# Crystals of space group Imm2: calculated formation energy and mean nearest-neighbour distance

For 6 crystals of space group Imm2, the formation energy and mean nearest-neighbour distance given below were obtained from PBE+D3(BJ) calculations performed with SIESTA.

```
crystal,formation energy (eV/atom),mean nearest-neighbour distance (Å)
Mg6SiGeSn,-0.19,2.7603
Hg7Se6S,-0.26,2.6368
Cd7Se6S,-0.56,2.6211
Zn7Se6S,-0.62,2.4323
B3P2N,-0.52,1.7187
B3PN2,-0.76,1.6437
```

For most of the crystals, a higher formation energy goes together with a larger mean nearest-neighbour distance. Not all crystals follow this pattern. The formation energy is higher for B3P2N (-0.52 eV/atom) than for Cd7Se6S (-0.56 eV/atom), whereas the mean nearest-neighbour distance of B3P2N (1.7187 Å) is smaller than that of Cd7Se6S (2.6211 Å).

In the series Zn7Se6S -0.62 eV/atom, Cd7Se6S -0.56 eV/atom, Hg7Se6S -0.26 eV/atom, the formation energy increases consistently as one element moves down its group. Among the crystals considered, Mg6SiGeSn has the highest formation energy (-0.19 eV/atom) and B3PN2 the lowest (-0.76 eV/atom).